Below are 14 point defects in crystals that contain chromium. We calculated their density of states near the Fermi level, maximum shift of a host atom, defect formation energy and outward shift of the neighbours with PBEsol, using the unnamed code.

```
crystal    crystal structure                                                                                             defect  DOS within 0.4 eV of the Fermi level (states/eV per atom)  max. shift of a host atom (Å)  defect formation energy (eV)  mean outward shift of neighbours (Å)
HfCr2               P6_3/mmc                                                                       Hf vacancy, cell of 35 atoms                                                       1.05                           0.12                           5.5                                   0.0
TaCr2               P6_3/mmc                                                                       Ta vacancy, cell of 35 atoms                                                       0.92                           0.09                           4.9                                   0.0
MnCrO4                  Cmmm                                                O vacancy (next to 2 Cr and 1 Mn), cell of 23 atoms                                                       0.41                           0.18                           3.2                                   0.1
Cr2WP3                 P-6m2                                                         P vacancy (next to 6 Cr), cell of 23 atoms                                                       0.71                           0.10                           3.2                                   0.0
Cr2FeS4               spinel                                                                       Cr vacancy, cell of 27 atoms                                                       0.54                           0.16                           2.4                                   0.1
Cr5Te8                  C2/m                                                         Te vacancy (site 1 of 3), cell of 25 atoms                                                       0.43                           0.10                           2.2                                   0.1
Nb3CrS6               P6_322                                                  Cr-on-Nb antisite (site 2 of 2), cell of 40 atoms                                                       0.28                           0.15                           2.1                                  −0.1
Cr2GaC              P6_3/mmc                                                                       Ga vacancy, cell of 31 atoms                                                       0.86                           0.02                           1.9                                   0.0
CrMo3C2N2              P-6m2                                                                        C vacancy, cell of 31 atoms                                                       0.46                           0.07                           1.7                                   0.0
Cr2CuS4               spinel                                                                       Cu vacancy, cell of 27 atoms                                                       0.42                           0.11                           1.2                                  −0.1
CrSi                   P2_13                                                                       Cr vacancy, cell of 31 atoms                                                       0.90                           0.21                           1.0                                   0.0
Cr2Tl                 I4/mmm                                                                       Tl vacancy, cell of 26 atoms                                                       0.95                           0.19                           0.7                                   0.0
CrW3C2N2                Fmm2  Cr-on-W antisite (next to 4 C and 2 N), −2.4% biaxial strain in the (001) plane, cell of 24 atoms                                                       0.37                           0.04                          −0.2                                   0.0
TiCrC2                  R-3m                                                                Ti-on-Cr antisite, cell of 28 atoms                                                       0.51                           0.04                          −1.7                                   0.0
```

Density of states near the Fermi level and defect formation energy seem unrelated in this set of crystals. Neither follows the other in a clear way. The density of states near the Fermi level is highest for the Hf vacancy in HfCr2 (1.05 states/eV per atom) and lowest for the Cr-on-Nb antisite in Nb3CrS6 (0.28 states/eV per atom). Defect energies here refer to the pure elements as the source and sink of atoms. The defects are neutral.